The table below lists the mean nearest-neighbour distance, minimum optical phonon frequency and bulk modulus of 7 crystals of space group Imm2 that contain antimony, as calculated with PBEsol in VASP.

| crystal | mean nearest-neighbour distance (Å) | min. optical phonon at Γ (cm⁻¹) | bulk modulus (GPa) |
|---|---|---|---|
| Ga2InSbN2 | 2.15 | 68.14 | 93.0 |
| In3SbAsP | 2.64 | 38.57 | 53.4 |
| Al5SbAs2P2 | 2.45 | 57.79 | 73.0 |
| AlB2Sb3 | 2.34 | 54.14 | 82.1 |
| Al3Sb2As | 2.54 | 62.03 | 59.0 |
| AlIn4Sb5 | 2.76 | 34.75 | 43.4 |
| GaIn4Sb5 | 2.75 | 34.56 | 44.1 |

In this table, ranking the crystals by mean nearest-neighbour distance gives precisely the opposite sequence to ranking them by bulk modulus. Among the crystals listed, AlIn4Sb5 has the largest mean nearest-neighbour distance, at 2.76 Å, and Ga2InSbN2 the smallest, at 2.15 Å.